**Young's modulus, lattice parameter a and maximum zone-centre phonon frequency without LO shift in a set of crystals with the cubic Laves structure**

We list 9 crystals with the cubic Laves structure in the table below. Each row shows the Young's modulus, lattice parameter a and maximum zone-centre phonon frequency without LO shift of one crystal. These values were computed with PBEsol in the unnamed plane-wave code.

| crystal | Young's modulus (GPa) | a (Å) | max. phonon at Γ, no LO shift (cm⁻¹) |
|---|---|---|---|
| V2W | 265.72 | 6.92 | 458.8 |
| SrAl2 | 95.17 | 8.19 | 303.9 |
| HfNi2 | 242.72 | 6.83 | 359.6 |
| MgRu2 | 98.39 | 7.21 | 338.6 |
| TaV2 | 112.93 | 7.05 | 371.9 |
| NaNi2 | 143.99 | 6.87 | 299.7 |
| ZrMn2 | 134.55 | 6.93 | 325.2 |
| NaCu2 | 97.11 | 7.11 | 251.5 |
| ScAl2 | 176.30 | 7.53 | 474.3 |

The Young's modulus ranges from 95.17 GPa for SrAl2 to 265.72 GPa for V2W. The table shows a tendency. The lattice parameter a mostly falls as the Young's modulus grows. Compare ScAl2 with TaV2. The Young's modulus is higher for ScAl2 (176.30 GPa against 112.93 GPa). The lattice parameter a is larger for ScAl2 (7.53 Å against 7.05 Å). This runs against the tendency.